Crystals of space group Cm compared by shear modulus and Poisson's ratio

Below are the shear modulus and Poisson's ratio of 11 crystals of space group Cm. They come from PET-OMat-S+D3(BJ) calculations in UPET. Unlike the other columns, the mean atomic mass needs no calculation. The formula gives it.

| crystal | shear modulus (GPa) | Poisson's ratio | mean atomic mass (u) |
|---|---|---|---|
| B2PN | 104.70 | 0.261 | 17 |
| Al2Ga2InN5 | 98.06 | 0.261 | 38 |
| Al2Ga5InP8 | 44.93 | 0.265 | 48 |
| Ga5As4P | 39.92 | 0.256 | 68 |
| Al2Ga5InAs8 | 36.50 | 0.263 | 70 |
| GaIn7S8 | 17.25 | 0.259 | 71 |
| Ga3BSbAs3 | 37.51 | 0.273 | 71 |
| Ga8TeSe6S | 18.28 | 0.246 | 74 |
| Al2Ga5InSb8 | 26.14 | 0.278 | 93 |
| WMoTe2S2 | 27.61 | 0.262 | 100 |
| WMo2Te3Se3 | 35.99 | 0.216 | 111 |

We find no clear link between Poisson's ratio and shear modulus in these crystals. The highest Poisson's ratio in the table belongs to Al2Ga5InSb8 (0.278). The lowest Poisson's ratio belongs to WMo2Te3Se3 (0.216).